# Point defects in crystals that contain cadmium: distance to the site's neighbours and change in volume per atom

Using the unnamed code with r2SCAN, we computed the distance to the site's neighbours and change in volume per atom of 6 point defects in crystals that contain cadmium. The table gives the values.

| crystal | crystal structure | defect | mean distance to neighbours (Å) | change in volume (%) |
|---|---|---|---|---|
| CdSbO3 | R3 | Al-doped, cell of 40 atoms | 2.0405 | −2.28 |
| ThCd2 | P6/mmm | 4.17% In | 2.9597 | −0.08 |
| Cd3As2 | P4_2/nmc | S-doped, cell of 40 atoms | 2.8502 | 0.20 |
| CaCdC2O6 | R-3 | Lu-doped, cell of 40 atoms | 2.2327 | 1.16 |
| Mg2ZnCdO4 | P3m1 | F-doped, cell of 32 atoms | 2.2262 | 1.75 |
| CdS | rock salt | 25% Sb | 2.7651 | 4.28 |

ThCd2 with 4.17% In came out with the largest distance to the site's neighbours, 2.9597 Å, while Al-doped CdSbO3 had the smallest distance to the site's neighbours, 2.0405 Å. Across the table, the distance to the site's neighbours gave no clear indication of the change in volume per atom. For the 3 crystals that contain oxygen, the mean distance to the site's neighbours came to 2.1665 Å, compared with 2.8583 Å for the others.